The table lists the minimum direct gap, effective hole mass, formation energy and mean nearest-neighbour distance of 8 crystals of four elements, calculated with PBEsol in Quantum ESPRESSO.

| crystal | structure | minimum direct gap (eV) | hole mass (mₑ) | formation energy (eV/atom) | mean nearest-neighbour distance (Å) |
|---|---|---|---|---|---|
| Li2TiSiO5 | P4/nmm | 3.691 | 1.500 | -2.804 | 1.7439 |
| TiSi2GeO8 | Imm2 | 1.782 | 1.436 | -2.563 | 1.7904 |
| Sn2Pb4P2O13 | Imm2 | 1.379 | 0.863 | -1.549 | 1.9170 |
| ZnCdSnTe3 | P3m1 | 1.054 | 0.387 | -0.197 | 2.7734 |
| MgZrAlIr | F-43m | 1.432 | 0.620 | -0.642 | 2.7678 |
| YSc3Al2O9 | P3m1 | 3.218 | 2.110 | -3.177 | 2.0576 |
| Al2GaAsP2 | I-4m2 | 1.602 | 0.256 | -0.464 | 2.3832 |
| Ti2CdSnO6 | R3 | 1.852 | 2.737 | -2.331 | 1.9632 |

The largest mean nearest-neighbour distance belongs to ZnCdSnTe3 at 2.7734 Å, the smallest mean nearest-neighbour distance to Li2TiSiO5 at 1.7439 Å. A larger mean nearest-neighbour distance tends to go with a higher formation energy. One exception is YSc3Al2O9 compared with TiSi2GeO8: a larger mean nearest-neighbour distance (2.0576 Å against 1.7904 Å), but a lower formation energy (-3.177 eV/atom against -2.563 eV/atom).